## Calculated volume per atom and density of crystals of two elements

For 7 crystals of two elements, the table gives the volume per atom and density as calculated with PBE. The calculations were run in the unnamed code. Unlike the other columns, the mean atomic mass needs no calculation, since it is fixed by the formula alone.

| crystal | structure | mean atomic mass (u) | volume per atom (Å³) | density (g/cm³) |
|---|---|---|---|---|
| LiH5 | P-6m2 | 2.00 | 5.0 | 0.66 |
| SiC2 | Immm | 17.37 | 12.3 | 2.34 |
| Ta3Br2 | P6/mmm | 140.53 | 25.6 | 9.12 |
| CaSe | P-3m1 | 59.52 | 26.7 | 3.70 |
| RbZr2 | P-62m | 89.31 | 28.5 | 5.21 |
| HgTe | rock salt | 164.09 | 29.0 | 9.40 |
| InTe | rock salt | 121.21 | 31.2 | 6.46 |

The volume per atom mostly follows the density, so that a higher density tends to come with a larger volume per atom. This does not hold for Ta3Br2 and RbZr2. Although Ta3Br2 has the higher density of the two (9.12 g/cm³ against 5.21 g/cm³), its volume per atom is smaller, at 25.6 Å³ against 28.5 Å³. A density in g/cm³ is found by taking the mean atomic mass in u, dividing it by the volume per atom in Å³, and multiplying by 1.6605. The largest volume per atom in the table belongs to InTe (31.2 Å³), and the smallest to LiH5 (5.0 Å³).